## Calculated elastic constant C11, bulk modulus and minimum optical phonon frequency of crystals of space group P-43m that contain carbon

Using UPET 0.3.1 at the PET-OMAD-S level, the elastic constant C11, bulk modulus and minimum optical phonon frequency were computed for 8 crystals of space group P-43m that contain carbon, and the table below reports them. No calculation is needed for the mean atomic mass, since it follows from the formula alone.

| crystal | C11 (GPa) | mean atomic mass (u) | bulk modulus (GPa) | min. optical phonon at Γ (cm⁻¹) |
|---|---|---|---|---|
| Si3C5 | 462 | 18.0 | 232.42 | 421.8 |
| SnC7 | 458 | 25.3 | 274.46 | 311.3 |
| Ge3C5 | 415 | 34.7 | 219.64 | 238.6 |
| HfTi3C4 | 203 | 46.3 | 160.71 | 149.2 |
| SiSn3C4 | 227 | 54.0 | 147.62 | 130.8 |
| HfNb3C4 | 247 | 63.2 | 193.01 | 127.1 |
| Ta3SiC4 | 291 | 77.4 | 219.70 | 128.5 |
| HfW3C4 | 301 | 97.3 | 245.84 | 84.2 |

Comparing the columns shows that a lower mean atomic mass mostly accompanies a higher minimum optical phonon frequency, even if the pattern has exceptions. The tendency does not hold for Ta3SiC4 and HfNb3C4. Here the crystal with the higher minimum optical phonon frequency is Ta3SiC4 (128.5 cm⁻¹ against 127.1 cm⁻¹), but the mean atomic mass of Ta3SiC4 (77.4 u) is higher than that of HfNb3C4 (63.2 u). Looking at the minimum optical phonon frequency column, Si3C5 stands at the top with 421.8 cm⁻¹, whereas HfW3C4, at 84.2 cm⁻¹, has the lowest minimum optical phonon frequency of the table. For the 3 entries that contain hafnium, the minimum optical phonon frequency averages 120.2 cm⁻¹, compared with 246.2 cm⁻¹ for all other entries.